**Crystals of three elements: Poisson's ratio, transverse speed of sound, volume per atom and maximum zone-centre phonon frequency without LO shift**

This table gives the Poisson's ratio, transverse speed of sound, volume per atom and maximum zone-centre phonon frequency without LO shift of 9 crystals of three elements. The figures were calculated, using PET-OMat-S within UPET 0.3.1.

| crystal | structure | Poisson's ratio | transverse speed of sound (km/s) | volume per atom (Å³) | max. phonon at Γ, no LO shift (cm⁻¹) |
|---|---|---|---|---|---|
| CdSnSb2 | P3m1 | 0.344 | 1.5 | 36.49 | 173 |
| Ti2CoCu | Pm | 0.418 | 1.9 | 13.74 | 291 |
| In6SbAs5 | P3m1 | 0.282 | 2.1 | 30.77 | 207 |
| Cd3CoS4 | Amm2 | 0.335 | 2.2 | 24.02 | 296 |
| InMo4Se8 | F-43m | 0.296 | 2.2 | 21.76 | 312 |
| NiCu2Ru | P4/mmm | 0.356 | 2.3 | 12.23 | 249 |
| Mn3Ru3Ge2 | Amm2 | 0.330 | 2.5 | 13.56 | 272 |
| Al3GaOs2 | C2 | 0.268 | 3.1 | 14.27 | 442 |
| Si5Ge6Sn | Pm | 0.215 | 3.3 | 23.11 | 391 |

The maximum zone-centre phonon frequency without LO shift ranges from 173 cm⁻¹ for CdSnSb2 up to 442 cm⁻¹ for Al3GaOs2. The maximum zone-centre phonon frequency without LO shift and the transverse speed of sound tend to rise together: a higher maximum zone-centre phonon frequency without LO shift mostly goes with a higher transverse speed of sound. The trend does not hold for InMo4Se8 and Mn3Ru3Ge2. Although the maximum zone-centre phonon frequency without LO shift of InMo4Se8 is higher (312 cm⁻¹ against 272 cm⁻¹), its transverse speed of sound of 2.2 km/s is lower than the 2.5 km/s of Mn3Ru3Ge2.